Calculations with HSE03 in VASP 6.6.1 give the minimum direct gaps of 14 crystals of space group Cm, collected in the table below. The structures themselves come from an earlier relaxation with r2SCAN. Mean atomic mass comes straight from the formula rather than from the calculations.

<table>
<tr><th>crystal</th><th>minimum direct gap (eV)</th><th>mean atomic mass (u)</th></tr>
<tr><td>Sc2Ge2Te4S</td><td>1.5</td><td>86.4</td></tr>
<tr><td>ZnCd3Se2S2</td><td>1.7</td><td>78.1</td></tr>
<tr><td>AlGa2InAs4</td><td>0.9</td><td>72.6</td></tr>
<tr><td>Y2AlIn3N6</td><td>1.4</td><td>52.8</td></tr>
<tr><td>YScIn2N4</td><td>2.1</td><td>52.4</td></tr>
<tr><td>ScGaIn2N4</td><td>2.4</td><td>50.0</td></tr>
<tr><td>Ga2PN</td><td>0.7</td><td>46.1</td></tr>
<tr><td>Ba2SrTi3O9</td><td>3.6</td><td>43.3</td></tr>
<tr><td>Sc2HfGeO7</td><td>6.1</td><td>41.2</td></tr>
<tr><td>Sc4AsN3</td><td>2.0</td><td>37.1</td></tr>
<tr><td>Sc2GeSnO7</td><td>5.2</td><td>35.7</td></tr>
<tr><td>Sc2SiGeO7</td><td>6.3</td><td>27.5</td></tr>
<tr><td>Mg2SiGeO6</td><td>5.4</td><td>24.5</td></tr>
<tr><td>ScAlO3</td><td>4.6</td><td>24.0</td></tr>
</table>

By and large, the higher the mean atomic mass, the smaller the minimum direct gap. ZnCd3Se2S2 and Ga2PN go against this tendency. ZnCd3Se2S2 has the higher mean atomic mass (78.1 u against 46.1 u), yet its minimum direct gap is larger than that of Ga2PN: 1.7 eV compared with 0.7 eV. Sc2SiGeO7 tops the list for minimum direct gap with 6.3 eV, while Ga2PN comes last with 0.7 eV.